### Point defects in crystals that contain zirconium: calculated outward shift of the neighbours, maximum shift of a host atom and defect formation energy

The table below lists the outward shift of the neighbours, maximum shift of a host atom and defect formation energy of 18 point defects in crystals that contain zirconium, all calculated with PET-OMat-S+D3(BJ) in UPET 0.3.1.

| crystal | crystal structure | defect | mean outward shift of neighbours (Å) | max. shift of a host atom (Å) | defect formation energy (eV) |
|---|---|---|---|---|---|
| ZrZnO3 | R3c | Zr-on-Zn antisite, cell of 40 atoms | 0.016 | 0.09 | −2.03 |
| ZrHfSe2S2 | P-3m1 | Zr-on-Hf antisite, cell of 24 atoms | 0.017 | 0.02 | 0.01 |
| ZrSiS | P4/nmm | S-on-Si antisite, cell of 24 atoms | 0.024 | 0.07 | 0.07 |
| Ba2ZrTiO6 | Fm-3m | Ti-on-Zr antisite, cell of 40 atoms | −0.072 | 0.15 | 1.06 |
| ZrS2 | CdI2 type | S-on-Zr antisite, −4.5% biaxial strain in the (0001) plane, cell of 27 atoms | −0.060 | 0.12 | 1.18 |
| ZrHf2TiO8 | C2/m | Ti-on-Hf antisite, cell of 36 atoms | −0.074 | 0.17 | 1.69 |
| ZrHfS4 | P-3m1 | S vacancy (site 3 of 4), cell of 35 atoms | 0.285 | 0.30 | 3.31 |
| Zr2Hf3SeS9 | Cm | S vacancy (site 7 of 9), cell of 29 atoms | 0.229 | 0.25 | 3.56 |
| ZrHfSe4 | P-3m1 | Se vacancy (next to 3 Hf), cell of 23 atoms | 0.054 | 0.06 | 3.66 |
| Ca4ZrHf3S12 | Pm | S vacancy (site 7 of 12), cell of 39 atoms | 0.222 | 0.23 | 3.72 |
| Zr2TiSe4S2 | P3m1 | Zr vacancy (next to 3 S and 3 Se), cell of 35 atoms | 0.151 | 0.99 | 6.49 |
| CeZrS2O2 | R3m | Ce vacancy, cell of 23 atoms | 0.133 | 2.11 | 6.85 |
| BaZrO3 | cubic perovskite | Ba vacancy, cell of 39 atoms | 0.107 | 0.11 | 8.57 |
| Ba3ZrSn2O9 | P-3m1 | Ba vacancy (site 2 of 2), cell of 44 atoms | 0.105 | 0.14 | 8.95 |
| ZrIN | R-3m | Zr vacancy, cell of 23 atoms | 0.174 | 0.18 | 9.81 |
| ZrNCl | R-3m | Zr vacancy, cell of 23 atoms | 0.084 | 0.12 | 12.46 |
| ZrHf3O8 | I-42m | Hf vacancy (site 2 of 2), cell of 23 atoms | 0.164 | 0.21 | 16.74 |
| Zr2HfTiO8 | I-4 | Hf vacancy, cell of 47 atoms | 0.218 | 0.27 | 16.78 |

The outward shift of the neighbours is largest for the S vacancy in ZrHfS4 (0.285 Å) and smallest for the Ti-on-Hf antisite in ZrHf2TiO8 (−0.074 Å). Crystals with a larger outward shift of the neighbours mostly show a larger maximum shift of a host atom too, even if a few do not follow this pattern. One exception is the Se vacancy in ZrHfSe4: its outward shift of the neighbours of 0.054 Å is larger than that of the Ti-on-Hf antisite in ZrHf2TiO8 (−0.074 Å), but its maximum shift of a host atom, 0.06 Å, is smaller than the 0.17 Å of the Ti-on-Hf antisite in ZrHf2TiO8.